Here we have 6 crystals of space group Pmm2 that contain oxygen. For each one the table gives the Debye temperature, density and electronic permittivity. These are calculated values, from PBEsol runs in VASP 6.6.1.

| crystal | elastic Debye temperature (K) | density (g/cm³) | electronic relative permittivity |
|---|---|---|---|
| ZrHfTeO3 | 256.3 | 6.9 | 10.390 |
| BaZr2SnO6 | 445.5 | 6.1 | 5.453 |
| BaSrZr2O6 | 518.8 | 5.8 | 4.776 |
| BaSrZrTiO6 | 540.5 | 5.7 | 5.538 |
| BaCaZr2O6 | 485.1 | 5.3 | 4.655 |
| Li2TaNbO6 | 530.3 | 5.2 | 4.692 |

In this set, ZrHfTeO3 has the highest density: 6.9 g/cm³. Li2TaNbO6 lies at the other end, with 5.2 g/cm³. A rough rule holds in this set. A higher electronic permittivity tends to come with a higher density. Treat it as a tendency only. Here is a case that breaks the rule. BaSrZrTiO6 has an electronic permittivity of 5.538, BaZr2SnO6 one of 5.453. So the electronic permittivity is higher for BaSrZrTiO6. Its density is 5.7 g/cm³, though, and that is lower than 6.1 g/cm³ for BaZr2SnO6.